**Density and volume per atom of crystals that contain germanium**

Below are the calculated density and volume per atom of 11 crystals that contain germanium. The calculations used CHGNet 0.3.0 as implemented in the chgnet package. The mean atomic mass is not a result of the calculations, but follows directly from the chemical formula.

```
crystal    structure  density (g/cm³)  volume per atom (Å³)  mean atomic mass (u)
GeO2        I4_1/amd             5.30                10.932                  34.9
Si3GeC4         P3m1             3.83                11.092                  25.6
GeSnO4          Cmmm             6.33                11.167                  42.6
CaTi2GeO6      Fm-3m             4.34                11.648                  30.4
ZrGeO4          P2/c             4.96                12.711                  38.0
CoGe2         I4/mcm             7.91                14.283                  68.1
YNi2Ge2       I4/mmm             7.20                16.207                  70.3
Ti2GeO6         C222             2.53                19.261                  29.4
EuPd2Ge2      P4/nmm             8.57                19.757                 102.0
Si5Ge           Imm2             2.81                20.965                  35.5
Si6Ge9Sn        P3m1             4.22                23.118                  58.8
```

- In density, the table spans from Ti2GeO6, at 2.53 g/cm³, up to EuPd2Ge2, at 8.57 g/cm³.
- There is a general tendency for a higher density to go with a higher mean atomic mass.
- A departure from this pattern is seen for GeO2 and Si6Ge9Sn. Their densities are 5.30 g/cm³ and 4.22 g/cm³, so GeO2 has the higher density, but the mean atomic masses are 34.9 u and 58.8 u, so the mean atomic mass of GeO2 is lower.
- Si6Ge9Sn is less dense than GeO2 even though its atoms are heavier on average. The reason is that the volume per atom of Si6Ge9Sn is 23.118 Å³, compared with 10.932 Å³ for GeO2, and in the ratio that defines density this larger volume wins out.
- Separating the table into crystals that contain silicon and those that do not gives mean densities of 3.62 g/cm³ for the 3 in the first group and 5.89 g/cm³ for the rest.